Density of states at the Fermi level and mean nearest-neighbour distance of crystals that contain mercury

r2SCAN calculations in the unnamed code give the density of states at the Fermi level and mean nearest-neighbour distance of the 7 crystals that contain mercury listed here. The formula alone fixes the mean atomic mass, so it is not a result of the calculations.

```
crystal,structure,DOS at the Fermi level (states/eV per atom),mean nearest-neighbour distance (Å),mean atomic mass (u)
HgPb2H6,I4/mmm,0.119,2.1003,69
Ta2HgMo,Heusler,0.221,2.8476,165
Ga2HgSn,Cm,0.408,2.7744,115
Hg6As3P,R-3m,0.431,2.7085,146
AgHgPd2,C2/m,0.446,2.8195,130
HgSnPb2,Cm,0.498,3.1923,183
Ti3Hg,Cu3Au type,1.129,2.9109,86
```

A larger mean nearest-neighbour distance tends to go with a higher density of states at the Fermi level. Exceptions exist. For Ta2HgMo, the mean nearest-neighbour distance is 2.8476 Å and the density of states at the Fermi level 0.221 states/eV per atom, for Hg6As3P they are 2.7085 Å and 0.431 states/eV per atom, so the mean nearest-neighbour distance of Ta2HgMo is larger while its density of states at the Fermi level is lower.